## Crystals that contain antimony: calculated effective electron mass, effective hole mass and mean nearest-neighbour distance

We calculate the effective electron mass, effective hole mass and mean nearest-neighbour distance of 9 crystals that contain antimony with rVV10 in VASP, and the table below gives the results.

```
crystal,structure,electron mass (mₑ),hole mass (mₑ),mean nearest-neighbour distance (Å)
GeBi3SbTe7,P3m1,0.118,0.1,3.11
GeSb2Te3Se,R3m,0.130,0.2,2.99
Ge2BiSbTe5,P3m1,0.139,0.1,3.07
GeBi2Sb2S7,P3m1,0.219,0.4,2.77
InBi2SbS6,R3m,0.221,0.7,2.75
InGeSb3S7,P3m1,0.231,0.7,2.71
YGe2SbTe5,P3m1,0.244,0.2,3.02
ScGeSb3S7,P3m1,0.257,0.9,2.68
ScSbSe3,R3m,0.425,0.6,2.76
```

GeBi3SbTe7 has the largest mean nearest-neighbour distance in the table, 3.11 Å, and ScGeSb3S7 has the smallest mean nearest-neighbour distance, 2.68 Å. As a tendency, the table pairs a larger mean nearest-neighbour distance with a smaller effective hole mass.